# Data brief on crystals with the half-Heusler structure: elastic constant C12, maximum zone-centre phonon frequency without LO shift and formation energy

This brief covers 14 crystals with the half-Heusler structure. The elastic constant C12, maximum zone-centre phonon frequency without LO shift and formation energy in the table come from my SevenNet-l3i5 calculations in SevenNet.

| crystal | C12 (GPa) | max. phonon at Γ, no LO shift (cm⁻¹) | formation energy (eV/atom) |
|---|---|---|---|
| BaHF | 24 | 783.85 | -2.1979 |
| HfPtSi | 129 | 231.53 | -1.0100 |
| RbNaSe | 12 | 108.14 | -0.9760 |
| ThNiSn | 77 | 133.81 | -0.7045 |
| ZnPtSi | 132 | 184.59 | -0.4403 |
| VNiP | 184 | 349.09 | -0.3774 |
| VNiSi | 239 | 401.37 | -0.3599 |
| NbFeSb | 118 | 218.63 | -0.3436 |
| AlInAu | 75 | 147.88 | -0.2725 |
| PtSiPb | 82 | 131.99 | -0.0707 |
| AlCoRu | 157 | 342.29 | 0.0389 |
| TiAlCo | 115 | 345.06 | 0.2196 |
| MnAgSi | 92 | 185.35 | 0.3049 |
| AlCoAg | 123 | 223.88 | 0.4368 |

Across this table, knowing the elastic constant C12 says little about the formation energy.